**Crystals that contain nickel: density and formation energy**

We ran PBE calculations in the unnamed code for 12 crystals that contain nickel. The table shows the resulting density and formation energy.

```json
[
  {"crystal": "In2Ni3Cu3 (R-3m)", "density (g/cm³)": 9.013, "formation energy (eV/atom)": 0.01},
  {"crystal": "Fe3CoNi8 (P2/m)", "density (g/cm³)": 8.664, "formation energy (eV/atom)": -0.08},
  {"crystal": "Zn2Ni2AsP (P4mm)", "density (g/cm³)": 7.135, "formation energy (eV/atom)": -0.09},
  {"crystal": "FeNi8Pt7 (Fmmm)", "density (g/cm³)": 14.858, "formation energy (eV/atom)": -0.11},
  {"crystal": "Co3NiSb3As5 (Pm)", "density (g/cm³)": 7.588, "formation energy (eV/atom)": -0.21},
  {"crystal": "Al2Ni3Cu3 (R-3m)", "density (g/cm³)": 7.301, "formation energy (eV/atom)": -0.29},
  {"crystal": "Ni3RuSi8 (C2/m)", "density (g/cm³)": 5.028, "formation energy (eV/atom)": -0.37},
  {"crystal": "Co2NiRuSi8 (Pmm2)", "density (g/cm³)": 5.144, "formation energy (eV/atom)": -0.40},
  {"crystal": "Ni7Si4 (P-6m2)", "density (g/cm³)": 6.824, "formation energy (eV/atom)": -0.47},
  {"crystal": "Ni7IrSi6Ge2 (Pm)", "density (g/cm³)": 7.367, "formation energy (eV/atom)": -0.47},
  {"crystal": "Sc2Ni2N3Cl3 (P-6m2)", "density (g/cm³)": 3.873, "formation energy (eV/atom)": -0.56},
  {"crystal": "RbK3Ni2O4 (Amm2)", "density (g/cm³)": 2.966, "formation energy (eV/atom)": -1.15}
]
```

In formation energy, RbK3Ni2O4 sits at the bottom with -1.15 eV/atom. In2Ni3Cu3 sits at the top with 0.01 eV/atom. The density and the formation energy mostly go together: a higher density usually means a higher formation energy. Ni7IrSi6Ge2 and Ni3RuSi8 break the trend. With 7.367 g/cm³, the density of Ni7IrSi6Ge2 is higher than the 5.028 g/cm³ of Ni3RuSi8. The formation energy of Ni7IrSi6Ge2 is lower, though: -0.47 eV/atom against -0.37 eV/atom. A further case is FeNi8Pt7 against Fe3CoNi8. With 14.858 g/cm³, FeNi8Pt7's density is higher than the 8.664 g/cm³ of Fe3CoNi8. Even so, FeNi8Pt7's formation energy of -0.11 eV/atom is lower than the -0.08 eV/atom of Fe3CoNi8.